**On the electron affinity, ionisation energy and band gap of films with (11-20) faces**

For 8 films with (11-20) faces, electron affinity, ionisation energy and band gap were calculated with r2SCAN in the unnamed plane-wave code and are tabulated below. Structures were relaxed beforehand with PBEsol.

```
crystal           crystal structure    film  electron affinity (eV)  ionisation energy (eV)  band gap (eV)
CdSnO3(11-20)                   R-3  11.0 Å                    5.50                   7.117           1.61
Zn3CdO4(11-20)                 P3m1   8.2 Å                    4.70                   6.036           1.33
MgSnAs2(11-20)                  R3m   8.6 Å                    4.52                   5.363           0.84
GaIn2Sb3(11-20)                P3m1   6.8 Å                    4.48                   4.770           0.29
In2SbAs(11-20)                  R3m   6.7 Å                    4.47                   4.921           0.46
SiGe2C(11-20)                  P3m1   3.5 Å                    4.41                   4.965           0.55
Pb3TeSeS(11-20)                P3m1   6.5 Å                    3.94                   4.620           0.68
AlGa2BAs4(11-20)               P3m1   3.8 Å                    3.88                   5.517           1.64
```

Where the ionisation energy is higher, the band gap is usually larger too. One case against the tendency is In2SbAs(11-20) versus Pb3TeSeS(11-20): ionisation energy 4.921 eV against 4.620 eV, but band gap 0.46 eV against 0.68 eV, so the band gap of In2SbAs(11-20) is smaller. AlGa2BAs4(11-20) shows the largest band gap here (1.64 eV), while GaIn2Sb3(11-20) shows the smallest (0.29 eV).